Computed transverse speed of sound and elastic constant C33 for crystals of space group P4/mmm

We calculated the transverse speed of sound and elastic constant C33 of 15 crystals of space group P4/mmm. The method was PBEsol, and the runs were done in Quantum ESPRESSO.

| crystal | transverse speed of sound (km/s) | C33 (GPa) |
|---|---|---|
| TiTaCN | 4.51 | 727.6 |
| TiNbN2 | 4.97 | 706.6 |
| HfTiN2 | 4.29 | 648.4 |
| HfTiC2 | 4.45 | 549.9 |
| NbW3 | 2.80 | 491.7 |
| TaCo2Ru | 3.27 | 414.1 |
| SrHfAl2O6 | 4.51 | 385.2 |
| Al2NiRu | 3.92 | 337.6 |
| Sr2ScTaO6 | 3.87 | 312.4 |
| ScInN2 | 4.30 | 309.3 |
| Ba2TaAlO6 | 3.93 | 254.3 |
| AgMo3 | 2.53 | 245.1 |
| Al2CuRh | 3.21 | 205.7 |
| KCu4S3 | 2.13 | 69.9 |
| NaLiBr2 | 2.08 | 50.4 |

Put the transverse speed of sound next to the elastic constant C33. Where the transverse speed of sound is higher, the elastic constant C33 is mostly higher as well. Not every pair follows this. For ScInN2, the transverse speed of sound is 4.30 km/s, above the 2.80 km/s of NbW3. But the elastic constant C33 of ScInN2 is 309.3 GPa, which is lower than the 491.7 GPa of NbW3. SrHfAl2O6 and HfTiN2 are another case. Compare the transverse speed of sound first: 4.51 km/s for SrHfAl2O6 and 4.29 km/s for HfTiN2. So SrHfAl2O6 has the higher transverse speed of sound. Now the elastic constant C33: 385.2 GPa for SrHfAl2O6 and 648.4 GPa for HfTiN2. So the elastic constant C33 of SrHfAl2O6 is lower, which goes against the tendency. HfTiN2 and ScInN2 almost match in transverse speed of sound: 4.29 km/s against 4.30 km/s. In elastic constant C33 they differ clearly: 648.4 GPa against 309.3 GPa. In the table, TiNbN2 has the highest transverse speed of sound. That value is 4.97 km/s. At the other end sits NaLiBr2, with 2.08 km/s.